On the effective electron mass, band gap and effective hole mass of crystals that contain phosphorus

Calculations with RPBE+D3 in GPAW yield the effective electron mass, band gap and effective hole mass for 6 crystals that contain phosphorus. These values make up the table. The crystal structures had been relaxed beforehand with a different method, PBEsol. The column of mean atomic masses is taken from the formulas rather than computed.

| crystal | electron mass (mₑ) | band gap (eV) | hole mass (mₑ) | mean atomic mass (u) |
|---|---|---|---|---|
| Al3Ga2In3As6P2 (Pm) | 0.077 | 0.940 | 0.17 | 67 |
| Al2Ga2SbAsP2 (C2) | 0.159 | 1.073 | 0.25 | 57 |
| Al2Ga2SbAsP2 (P-4) | 0.171 | 1.115 | 0.22 | 57 |
| BP (wurtzite) | 0.337 | 1.151 | 0.36 | 21 |
| Al2AsP (Pm) | 0.310 | 1.389 | 0.30 | 40 |
| Ca2MgP2H4O10 (P-1) | 0.488 | 5.935 | 3.08 | 17 |

Among these crystals, Ca2MgP2H4O10 reaches the largest effective hole mass. The crystal with the smallest effective hole mass is Al3Ga2In3As6P2. Where the mean atomic mass is higher, the effective hole mass is usually smaller. Of the crystals in the table, 3 contain gallium. Their effective hole mass averages 0.21 mₑ, against 1.25 mₑ for the others.

RPBE+D3 usually gives band gaps that are smaller than measured.